Below, 10 crystals that contain vanadium with their maximum atomic spin moment and degree of spin polarisation near the Fermi level, each value calculated at the LDA level in VASP 6.6.1.

| crystal | structure | max. spin moment of an atom (μB) | degree of spin polarisation (%) |
|---|---|---|---|
| VWSe2S2 | P3m1 | 0.1 | 4 |
| NbVS4 | P-6m2 | 0.3 | 10 |
| VO2 | P4_2/mnm | 0.6 | 20 |
| VGeSnC | P3m1 | 0.4 | 28 |
| VMn2AuO4 | Pmmm | 4.2 | 34 |
| VMnO4 | Cmmm | 2.3 | 37 |
| VNiSi | half-Heusler | 0.6 | 64 |
| HfVO4 | I-4m2 | 0.8 | 87 |
| HfVO4 | P-4m2 | 1.0 | 96 |
| VO2 | fluorite | 1.1 | 100 |

Crystals with a higher degree of spin polarisation near the Fermi level tend to have a larger maximum atomic spin moment as well, though not without exceptions. HfVO4 (I-4m2) and VMn2AuO4 do not fit the tendency. The degree of spin polarisation near the Fermi level of HfVO4 (I-4m2) is higher (87 % against 34 %), while its maximum atomic spin moment is smaller (0.8 μB against 4.2 μB). Mean maximum atomic spin moment: 1.7 μB for the 6 crystals that contain oxygen, 0.3 μB for the remaining ones.

These results don't establish that all the crystals can be made. A few exist only on paper.